Calculations with MACE-MPA-0 in MACE supplied the lattice parameter a and density shown here for 13 crystals of space group Pmmm that contain carbon. Unlike the other columns, the mean atomic mass comes directly from the formula, not from calculation.

| crystal | mean atomic mass (u) | a (Å) | density (g/cm³) |
|---|---|---|---|
| Lu2CoPtC2 | 104.66 | 3.5941 | 11.411 |
| Lu2CoIrC2 | 104.19 | 3.5774 | 11.601 |
| Hf4CO3 | 96.75 | 3.2473 | 13.389 |
| Hf4CN3 | 96.00 | 3.2265 | 13.528 |
| ZrHf3C3O | 84.84 | 3.2862 | 11.305 |
| Hf2NbVC4 | 68.61 | 3.1948 | 9.945 |
| TaNb3C4 | 63.46 | 3.1789 | 9.268 |
| Cd2Co3Ni3C2 | 60.17 | 3.7846 | 8.769 |
| Nb3CN2 | 53.12 | 3.1849 | 7.915 |
| Nb2CN | 52.96 | 3.1697 | 7.855 |
| Cr4CN3 | 32.75 | 2.8729 | 6.521 |
| TiCrCN | 31.47 | 2.9698 | 5.845 |
| Ti2CN | 30.44 | 3.0398 | 5.118 |

As a rule, though not always, the entries with a higher mean atomic mass also show a larger lattice parameter a. For Hf4CO3 (mean atomic mass 96.75 u, lattice parameter a 3.2473 Å) and Cd2Co3Ni3C2 (mean atomic mass 60.17 u, lattice parameter a 3.7846 Å), the tendency fails: the higher mean atomic mass belongs to Hf4CO3, yet its lattice parameter a is smaller. Mean lattice parameter a: 3.6520 Å for the 3 crystals that contain cobalt, 3.1371 Å for the others. At 3.7846 Å, the lattice parameter a of Cd2Co3Ni3C2 is the largest listed. Cr4CN3 sits at the other end with 2.8729 Å.